### Table of lattice parameter a and density for crystals of space group Pmm2 that contain sulfur

For each of 11 crystals of space group Pmm2 that contain sulfur the table gives lattice parameter a and density from PBE+D3(BJ) calculations run in GPAW 26.7.0.

| crystal | a (Å) | density (g/cm³) |
|---|---|---|
| TiSiS2 | 3.2656 | 3.53 |
| WMo3S8 | 3.1497 | 5.83 |
| NbReWSnS8 | 3.3338 | 6.16 |
| VW2MoS8 | 3.1513 | 6.25 |
| VW3S8 | 3.1526 | 6.95 |
| NbWTeS3 | 3.2958 | 7.07 |
| TaW2MoS8 | 3.1920 | 7.07 |
| NbW3S8 | 3.1888 | 7.09 |
| W3MoS8 | 3.1521 | 7.20 |
| NbWSe2S2 | 3.2839 | 7.20 |
| TaW3S8 | 3.1905 | 7.75 |

- NbReWSnS8 has the largest lattice parameter a in the table (3.3338 Å), and WMo3S8 has the smallest lattice parameter a (3.1497 Å).
- No pattern connecting lattice parameter a and density emerges from this table.
- The series VW3S8 3.1526 Å, NbW3S8 3.1888 Å, TaW3S8 3.1905 Å shows the lattice parameter a increasing steadily as the changing element moves down its group.